### Calculated mean nearest-neighbour distance and maximum zone-centre phonon frequency without LO shift of crystals that contain bromine

The table lists 15 crystals that contain bromine with their mean nearest-neighbour distance and maximum zone-centre phonon frequency without LO shift. All values were calculated with MACE-MPA-0 in MACE 0.3.16.

| crystal | structure | mean nearest-neighbour distance (Å) | max. phonon at Γ, no LO shift (cm⁻¹) |
|---|---|---|---|
| RbAgIBr | R3m | 3.135 | 98.56 |
| NaAg4Br5 | C2/m | 2.929 | 143.42 |
| K3IBr2 | P-3m1 | 3.411 | 143.90 |
| CdHgPBr | Pmm2 | 2.569 | 358.00 |
| KAgIBr | R3m | 3.098 | 117.11 |
| NaSr2BrO6 | Fm-3m | 2.050 | 680.00 |
| Na2YAgBr6 | Fm-3m | 3.032 | 184.89 |
| NaAuBrCl | R3m | 2.647 | 213.58 |
| RbSe3Br | R3m | 2.746 | 291.36 |
| Na3LiBr4 | P-43m | 2.702 | 256.21 |
| LiAgIBr | R3m | 2.858 | 189.07 |
| ZnHgAsBr | R3m | 2.554 | 217.83 |
| LiAgBrCl | P4/mmm | 2.805 | 141.53 |
| K6BrCl5 | P2/m | 3.204 | 181.44 |
| GaCuAsBr | I2_12_12_1 | 2.428 | 247.81 |

The mean nearest-neighbour distance is largest for K3IBr2 (3.411 Å) and smallest for NaSr2BrO6 (2.050 Å). As a tendency, the mean nearest-neighbour distance is smaller in crystals whose maximum zone-centre phonon frequency without LO shift is higher. K3IBr2 and KAgIBr break the tendency. With 143.90 cm⁻¹, K3IBr2 has a higher maximum zone-centre phonon frequency without LO shift than KAgIBr, which has 117.11 cm⁻¹. Yet the mean nearest-neighbour distance of K3IBr2, 3.411 Å, is larger than that of KAgIBr, 3.098 Å.